Calculations with r2SCAN in VASP gave the ionisation energy, electron affinity and band gap listed here. The table holds 10 films that contain thallium. Before these calculations, the structures had been relaxed with PBEsol.

```
crystal	crystal structure	film	ionisation energy (eV)	electron affinity (eV)	band gap (eV)
InTlS2(11-20)	R-3m	7.7 Å	5.7	4.402	1.3
Tl3IBr2(11-20)	P-6m2	6.8 Å	5.4	2.879	2.5
TiTl2F6(11-20)	P-3m1	5.9 Å	7.9	3.656	4.2
CsK3Tl2Br6(11-20)	–	7 Å, Tl at the surface	5.9	2.097	3.8
TlBiTeSe(11-20)	R3m	8.7 Å	4.7	3.643	1.1
KMg3Tl2Bi3(100)	–	7 Å, Tl at the surface	4.6	4.092	0.5
InTlSe2(101)	I4/mcm	10.4 Å	5.0	3.437	1.6
CsTlICl(110)	P4mm	6.8 Å	5.1	1.284	3.8
In3Tl2I5(001)	–	12 Å, Tl at the surface	5.1	3.283	1.8
AlTlSeS(11-20)	R3m	7.3 Å	5.7	4.220	1.5
```

As a rule, a higher ionisation energy comes with a larger band gap. The rule is not strict. InTlS2(11-20) and CsTlICl(110) are one exception. The ionisation energy of InTlS2(11-20) is higher (5.7 eV against 5.1 eV). But its band gap is smaller (1.3 eV against 3.8 eV). The same happens with AlTlSeS(11-20) and In3Tl2I5(001). Here AlTlSeS(11-20) has a higher ionisation energy of 5.7 eV, while In3Tl2I5(001) has 5.1 eV. Still, the band gap of AlTlSeS(11-20) is smaller: 1.5 eV, compared with 1.8 eV for In3Tl2I5(001). Compare InTlSe2(101) and CsTlICl(110). The ionisation energy is almost equal (5.0 eV, 5.1 eV). The band gap is not (1.6 eV, 3.8 eV).